**Calculated outward shift of the neighbours and maximum shift of a host atom, zinc vacancies**

For 18 zinc vacancies, the outward shift of the neighbours and maximum shift of a host atom were calculated with PBE in VASP and collected in the table below.

```
crystal        crystal structure                                                                defect  mean outward shift of neighbours (Å)  max. shift of a host atom (Å)
Zn5CdO6                     P3m1                            Zn vacancy (site 2 of 5), cell of 35 atoms                                 0.289                           0.30
Zn4TeSe3                   P-43m                                          Zn vacancy, cell of 31 atoms                                −0.120                           0.28
Zn4Te3Se                     R3m                            Zn vacancy (site 1 of 4), cell of 31 atoms                                −0.168                           0.24
ZnSnS3                       R3c                                          Zn vacancy, cell of 29 atoms                                 0.009                           0.19
Zn3Ni2Si                   Fd-3m                                          Zn vacancy, cell of 23 atoms                                −0.043                           0.10
Zn6SeS5                       Cm                            Zn vacancy (site 4 of 6), cell of 23 atoms                                −0.083                           0.17
HgZnTe2                    P-4m2                                          Zn vacancy, cell of 31 atoms                                −0.148                           0.16
ZnBeO2                     I-42d                                          Zn vacancy, cell of 31 atoms                                 0.184                           0.19
ZnPd3                   P6_3/mmc                                          Zn vacancy, cell of 23 atoms                                −0.008                           0.02
HfZn2                cubic Laves                                          Zn vacancy, cell of 23 atoms                                −0.083                           0.09
KZnP                    P6_3/mmc  Zn vacancy, −1% biaxial strain in the (0001) plane, cell of 23 atoms                                 0.016                           0.11
ZnCdSe2                      R3m                                          Zn vacancy, cell of 27 atoms                                −0.029                           0.21
ZrZn2                cubic Laves                                          Zn vacancy, cell of 23 atoms                                −0.072                           0.08
ZnAl2Se4                     I-4                                          Zn vacancy, cell of 34 atoms                                −0.086                           0.10
Mg5Zn2O7                    C2/m                                          Zn vacancy, cell of 27 atoms                                 0.118                           0.16
Zn3TeSeS                    P3m1                           Zn vacancy (next to 4 Te), cell of 35 atoms                                −0.263                           0.29
MgZn2CdSe4                 P-42m                                          Zn vacancy, cell of 31 atoms                                −0.051                           0.11
MgZn2CdTe2Se2               Cmm2                                          Zn vacancy, cell of 31 atoms                                −0.103                           0.25
```

The table showed no evident trend linking the maximum shift of a host atom to the outward shift of the neighbours. The 3 crystals that contain oxygen averaged 0.197 Å in outward shift of the neighbours, while all other crystals averaged −0.082 Å. Of all entries, the Zn vacancy in Zn5CdO6 had the largest outward shift of the neighbours, at 0.289 Å, and the Zn vacancy in Zn3TeSeS the smallest, at −0.263 Å.